Using vdW-DF2 in SIESTA, degree of spin polarisation near the Fermi level, density of states near the Fermi level and maximum atomic spin moment were calculated for 6 crystals that contain palladium, and the table gives the results. The crystal structures were relaxed beforehand with another method, PBE.

| crystal | structure | degree of spin polarisation (%) | DOS within 0.2 eV of the Fermi level (states/eV per atom) | max. spin moment of an atom (μB) |
|---|---|---|---|---|
| Ni4Pd | Immm | 81 | 1.657 | 0.668 |
| NiPd | P-3m1 | 76 | 1.928 | 0.782 |
| Co4Pd | Immm | 75 | 1.099 | 1.744 |
| CoPd | P-3m1 | 63 | 0.855 | 1.812 |
| CoPd | R-3m | 77 | 1.132 | 1.874 |
| Fe4Pd | I4/mmm | 71 | 0.906 | 2.834 |

A tendency is clear: where the density of states near the Fermi level is higher, the maximum atomic spin moment is mostly smaller. NiPd runs against this: its density of states near the Fermi level is higher than that of Ni4Pd (1.928 states/eV per atom against 1.657 states/eV per atom), yet its maximum atomic spin moment, 0.782 μB, is larger than the 0.668 μB of Ni4Pd. Fe4Pd shows the largest maximum atomic spin moment here (2.834 μB), Ni4Pd the smallest (0.668 μB).